## Computed effective hole mass, minimum direct gap and formation energy of selected crystals of three elements

We report calculated effective hole mass, minimum direct gap and formation energy for 14 crystals of three elements. Calculations used r2SCAN+D3(BJ)-ATM in the unnamed plane-wave code.

| crystal | structure | hole mass (mₑ) | minimum direct gap (eV) | formation energy (eV/atom) |
|---|---|---|---|---|
| AgSbS | Pnma | 0.2 | 0.336 | −0.15 |
| CuInS2 | P-4m2 | 0.2 | 0.362 | −0.69 |
| In4SbP3 | P-43m | 0.1 | 0.380 | −0.28 |
| GeBiTe3 | P-31m | 0.5 | 0.613 | −0.19 |
| In4AsP3 | P3m1 | 0.2 | 0.806 | −0.36 |
| GaIn4P5 | R3m | 0.2 | 0.917 | −0.37 |
| TiPBr | P3m1 | 1.0 | 1.520 | −1.04 |
| V2Pd3S8 | P-3m1 | 1.1 | 1.526 | −0.74 |
| ZnSn3O4 | Pmm2 | 0.6 | 1.981 | −1.33 |
| LuNbO4 | P-4m2 | 1.5 | 2.357 | −3.25 |
| B6PN5 | Cm | 0.3 | 2.358 | −0.84 |
| H6SeC8 | P2_1 | 3.7 | 2.627 | −0.02 |
| Si3SnO8 | Immm | 1.3 | 4.632 | −2.55 |
| GaInF6 | R-3 | 3.1 | 5.631 | −2.87 |

Crystals with a larger effective hole mass tend to have a larger minimum direct gap. Compared with B6PN5, TiPBr has a larger effective hole mass (1.0 mₑ against 0.3 mₑ), while its minimum direct gap is smaller (1.520 eV against 2.358 eV). The effective hole mass ranges from 0.1 mₑ for In4SbP3 to 3.7 mₑ for H6SeC8.